### Crystals of the NiAs type that contain arsenic compared by lattice parameter c, density of states near the Fermi level and density

The values in the following table, the lattice parameter c, density of states near the Fermi level and density of 8 crystals of the NiAs type that contain arsenic, were obtained from PBEsol calculations in VASP.

```
crystal  c (Å)  DOS within 0.2 eV of the Fermi level (states/eV per atom)  density (g/cm³)
InAs      6.78                                                       0.40             6.87
ScAs      6.55                                                       0.19             4.85
CrAs      5.52                                                       0.61             6.88
BAs       5.48                                                       0.31             5.84
RhAs      5.43                                                       0.58             9.30
NiAs      4.95                                                       0.56             7.98
CoAs      4.95                                                       0.62             8.41
FeAs      4.84                                                       0.89             8.04
```

On the whole, the lattice parameter c is smaller where the density of states near the Fermi level is higher, although the rule is not strict. Not every pair fits, however. Compared with NiAs, CrAs has the higher density of states near the Fermi level, 0.61 states/eV per atom against 0.56 states/eV per atom, and still its lattice parameter c of 5.52 Å is larger than the 4.95 Å of NiAs. At 6.78 Å, the lattice parameter c of InAs is the largest in the table. At the other end stands FeAs, whose lattice parameter c of 4.84 Å is the smallest.